### Calculated band gaps for crystals that contain tin

The band gaps shown for the following 9 crystals that contain tin were obtained by calculation, with G0W0@r2SCAN as the method and VASP as the code. The crystal structures had been relaxed with HSE06 before these calculations. The mean atomic mass comes from the formula of each crystal rather than from the calculations.

| crystal | structure | band gap (eV) | mean atomic mass (u) |
|---|---|---|---|
| CsSnI3 | Cmcm | 2.9 | 126 |
| SiSn | P6_3mc | 1.0 | 73 |
| ZnSnAsP | I2_12_12_1 | 1.1 | 72 |
| Cd2SnO4 | Pbam | 1.7 | 58 |
| SnO2 | P4_2/nmc | 2.8 | 50 |
| ZrSnO4 | Pmmn | 3.7 | 46 |
| Zr3SnO8 | Immm | 4.4 | 43 |
| Ca2SnO4 | I4/mmm | 5.1 | 38 |
| Li8TiSnO8 | Amm2 | 6.1 | 19 |

The band gap ranges from 1.0 eV for SiSn to 6.1 eV for Li8TiSnO8. In most cases, a crystal whose mean atomic mass is higher has a smaller band gap. Compare CsSnI3 with ZnSnAsP: the mean atomic mass is 126 u for CsSnI3 and 72 u for ZnSnAsP, so CsSnI3 has the higher mean atomic mass. Its band gap, however, is larger, 2.9 eV against 1.1 eV. The mean band gap is 4.0 eV among the 6 crystals that contain oxygen and 1.7 eV among those that do not.